**Calculated density, band gap and mean nearest-neighbour distance of crystals that contain oxygen**

Below are 10 crystals that contain oxygen with their density, band gap and mean nearest-neighbour distance. The values come from PBE calculations in CP2K 2026.2. The mean atomic mass column is obtained from the formula, not from the calculations.

| crystal | structure | mean atomic mass (u) | density (g/cm³) | band gap (eV) | mean nearest-neighbour distance (Å) |
|---|---|---|---|---|---|
| HfSiSnO6 | P2 | 47 | 3.831 | 3.42 | 1.767 |
| Hf3SiO8 | Cmmm | 58 | 8.476 | 2.77 | 1.930 |
| MgP2O6 | P4_2/mnm | 20 | 3.995 | 1.98 | 1.753 |
| TaO2F | P4/mmm | 58 | 6.345 | 1.50 | 1.956 |
| SrHfSnPbO6 | P4/mmm | 69 | 8.045 | 1.49 | 2.237 |
| Ag4WO4 | I4/mmm | 75 | 8.510 | 0.83 | 2.119 |
| Pb4Bi2O9 | P-3m1 | 93 | 8.879 | 0.00 | 2.291 |
| NbSb2O3 | P4/mmm | 64 | 6.652 | 0.00 | 2.207 |
| Zr2NbSnO8 | P-4m2 | 44 | 6.144 | 0.00 | 2.064 |
| Hf5CO4 | R-3m | 97 | 13.459 | 0.00 | 2.254 |

- Compare SrHfSnPbO6 and Hf5CO4: the mean nearest-neighbour distance is 2.237 Å and 2.254 Å, practically the same, but the band gap is 1.49 eV and 0.00 eV.
- There is a general tendency for the band gap to decrease as the mean nearest-neighbour distance increases.
- SrHfSnPbO6 and Zr2NbSnO8 go against this: SrHfSnPbO6 has the larger mean nearest-neighbour distance (2.237 Å against 2.064 Å), yet its band gap is larger (1.49 eV against 0.00 eV).
- For the 4 crystals that contain hafnium, the mean band gap is 1.92 eV. The remaining crystals give 0.72 eV.

As is usual for PBE, the volumes are likely to be slightly larger than measured, giving densities slightly too low. Calculations of this sort leave open whether all these crystals can be made. Some have so far existed only on paper.